This brief covers 15 crystals of space group P-42m. Their band gap, lattice parameter c and elastic constant C44 were calculated with PBEsol, run in VASP 6.6.1.

```
crystal,band gap (eV),c (Å),C44 (GPa)
In4AsPN2,0.0,5.478,38.14
Y2ScAlN4,0.8,4.811,52.34
Al2CdTe4,1.4,6.263,19.82
ScGa2InN4,1.7,4.798,83.59
ScGaB2N4,2.2,4.457,51.89
Ga4SbAsP2,0.2,5.670,53.35
Na2HgI4,1.9,5.013,0.32
ZnIn2Se4,0.9,5.634,29.37
In4SbAs2P,0.0,6.134,32.58
Al2GaInN4,1.9,4.546,132.90
Y2ScGaN4,0.5,4.814,50.17
ZnAl2Te4,1.4,6.013,28.29
AlGaIn2As4,0.2,5.893,42.30
Al4Bi2SbAs,0.3,6.145,34.75
AlGaIn2N4,0.8,4.748,107.75
```

The lattice parameter c and the elastic constant C44 broadly run in opposite directions: crystals with a larger lattice parameter c generally have a lower elastic constant C44. Al4Bi2SbAs and Na2HgI4 run against this: Al4Bi2SbAs has the larger lattice parameter c (6.145 Å against 5.013 Å), yet its elastic constant C44 is higher, 34.75 GPa against 0.32 GPa. Another exception is ScGa2InN4. Although it has a larger lattice parameter c than ScGaB2N4 (4.798 Å compared with 4.457 Å), its elastic constant C44 of 83.59 GPa is higher than the 51.89 GPa found for ScGaB2N4. Y2ScAlN4 (4.811 Å) and AlGaIn2N4 (4.748 Å) differ little in lattice parameter c. Their elastic constant C44, however, is 52.34 GPa and 107.75 GPa respectively. Al2GaInN4 has the highest elastic constant C44 (132.90 GPa), while Na2HgI4 has the lowest elastic constant C44 (0.32 GPa). Of the entries, 7 contain gallium. Their mean elastic constant C44 is 74.56 GPa, compared with 29.45 GPa for the others.